### Calculated Fermi velocity and density of states near the Fermi level of crystals of two elements

The table lists the Fermi velocity and density of states near the Fermi level of 12 crystals of two elements, calculated with PW91 in Quantum ESPRESSO. The crystal structures were relaxed beforehand with PBEsol. The mean atomic mass is determined by the formula and is independent of the calculations.

```
crystal	structure	mean atomic mass (u)	mean Fermi velocity (×10⁵ m/s)	DOS within 0.2 eV of the Fermi level (states/eV per atom)
Ti2Cd	I4/mmm	69.38	2.87	0.639
SnSb	rock salt	120.23	13.58	0.437
TiN	rock salt	30.94	7.23	0.409
HfN	rock salt	96.25	11.01	0.300
NbC	WC type	52.46	3.74	0.796
TiCd	P4/nmm	80.14	3.58	0.620
TaAs	zinc blende	127.94	2.73	1.133
HfAl2	I4/mmm	77.48	5.70	0.440
TiAl2	I4/mmm	33.94	4.60	0.517
RuMo	WC type	98.51	5.15	0.897
Al2Cu	I4/mmm	39.17	11.53	0.361
AlAs	NiAs type	50.95	6.44	0.210
```

TaAs shows the highest density of states near the Fermi level in the table (1.133 states/eV per atom), while AlAs shows the lowest density of states near the Fermi level (0.210 states/eV per atom). On the whole, the density of states near the Fermi level falls as the Fermi velocity rises, though the trend admits exceptions. One departure from the trend concerns SnSb and AlAs. The Fermi velocity is 13.58 ×10⁵ m/s for SnSb and 6.44 ×10⁵ m/s for AlAs, while the density of states near the Fermi level is 0.437 states/eV per atom and 0.210 states/eV per atom respectively, so the density of states near the Fermi level of SnSb is higher. Another counterexample is RuMo, whose Fermi velocity is higher than that of TiCd (5.15 ×10⁵ m/s against 3.58 ×10⁵ m/s), while its density of states near the Fermi level, at 0.897 states/eV per atom, is higher than the 0.620 states/eV per atom of TiCd. A mean density of states near the Fermi level of 0.382 states/eV per atom applies to the 4 crystals that contain aluminium, while the rest average 0.654 states/eV per atom.